# Results for crystals that contain niobium: volume per atom and Fermi velocity

I ran r2SCAN+SOC calculations in the unnamed plane-wave code for 15 crystals that contain niobium, and the table gives the resulting volume per atom and Fermi velocity. The mean atomic mass was derived from the formula rather than from the runs.

```
crystal  structure  volume per atom (Å³)  mean Fermi velocity (×10⁵ m/s)  mean atomic mass (u)
NbC      rock salt                11.252                             8.4                 52.46
NbP        WC type                16.017                             3.8                 61.94
NbAl2Ru      I-4m2                15.148                             4.1                 61.98
Nb2GaC         R3m                14.408                             4.9                 66.89
TaNbC2      P4/mmm                11.169                             8.9                 74.47
HfNbN2        Pmm2                11.349                             3.3                 74.85
TaNbCN         R3m                11.030                             8.1                 74.97
Nb3Mo        Fm-3m                17.271                             5.8                 93.67
NbMo     CsCl type                16.684                             8.7                 94.43
NbMo          Cmmm                16.665                             7.8                 94.43
Nb3Ru        Fm-3m                16.631                             5.3                 94.95
NbRu     CsCl type                15.759                             3.2                 96.99
TaNb3        Fm-3m                18.022                             5.3                114.92
Nb3W         Fm-3m                17.344                             5.9                115.64
Nb2W        I4/mmm                17.210                             5.3                123.22
```

In terms of volume per atom, TaNb3 was at the top with 18.022 Å³ and TaNbCN at the bottom with 11.030 Å³. Crystals with a higher mean atomic mass mostly had a larger volume per atom as well. TaNbCN and NbP did not fit this. The mean atomic mass of TaNbCN was higher (74.97 u against 61.94 u), but its volume per atom was smaller, 11.030 Å³ against 16.017 Å³. For the 4 crystals that contain carbon, the volume per atom averaged 11.965 Å³, compared with 16.191 Å³ for the remaining ones.